For 10 crystals of space group P6_3/mmc, we calculated the minimum optical phonon frequency, formation energy, basal-plane Drude plasma energy and basal-plane product of resistivity and mean free path with PBEsol in the unnamed plane-wave code, and the results are gathered in the table below.

```
crystal	min. optical phonon at Γ (cm⁻¹)	formation energy (eV/atom)	basal-plane Drude plasma energy (eV)	basal-plane product of resistivity and mean free path (×10⁻¹⁶ Ω m²)
SrCuP	98	-0.8578	1.758	68.33
Sc2Al	91	-0.3558	2.589	17.98
Sc2Si	146	-0.6338	2.600	18.38
Ti2Zn	44	-0.1075	2.955	12.07
OsB2	132	-0.2323	3.267	18.55
Al2Re	103	0.3101	4.107	15.02
NaIn2	34	-0.1283	4.272	22.68
YGaAu	33	-0.8527	4.293	20.34
CdCuP	-49	0.0239	4.861	15.40
CdCuSi	-39	0.2087	7.840	8.73
```

Crystals with a higher basal-plane Drude plasma energy mostly have a lower minimum optical phonon frequency, although this is a tendency rather than a strict rule. An exception appears with OsB2 and Sc2Al. The minimum optical phonon frequency of OsB2 is higher (132 cm⁻¹, against 91 cm⁻¹ for Sc2Al), even though OsB2 has the higher basal-plane Drude plasma energy (3.267 eV, against 2.589 eV). The mean minimum optical phonon frequency is 3 cm⁻¹ among the 3 crystals that contain copper and 83 cm⁻¹ among the rest. The negative values in the phonon table should not be read literally. They represent imaginary frequencies, which signal that this form of the structure is not stable.